### Calculated effective hole mass and band gap of crystals that contain lithium

Here we look at 7 crystals that contain lithium. Their effective hole mass and band gap, given in the table, come from calculations with LDA carried out in FLEUR. The calculations were done on structures relaxed beforehand with a separate method, r2SCAN. The mean atomic mass is fixed by the formula, so it is not among the calculated results.

| crystal | structure | hole mass (mₑ) | band gap (eV) | mean atomic mass (u) |
|---|---|---|---|---|
| LiCuCl2 | R-3m | 1.70 | 1.8 | 35 |
| CaLiBr3 | cubic perovskite | 1.39 | 2.8 | 57 |
| LiYO2 | P6_3/mmc | 1.31 | 3.3 | 32 |
| LiScRhSb | F-43m | 0.37 | 0.9 | 69 |
| Li6SbAs | P4/nmm | 0.31 | 0.9 | 30 |
| Li3Sb | Fm-3m | 0.28 | 0.7 | 36 |
| LiLuRhSb | F-43m | 0.26 | 0.5 | 102 |

Broadly speaking, the crystals with a larger effective hole mass are also those with a larger band gap, though the link is a tendency rather than a rule. A case that runs against it is LiCuCl2, whose effective hole mass of 1.70 mₑ exceeds the 1.31 mₑ of LiYO2, while its band gap of 1.8 eV is smaller than the value for LiYO2, 3.3 eV.

Among the crystals, 4 contain antimony. Their mean effective hole mass is 0.30 mₑ, against 1.47 mₑ for the others. Of all the crystals in the table, LiCuCl2 has the largest effective hole mass, 1.70 mₑ, and LiLuRhSb the smallest, 0.26 mₑ.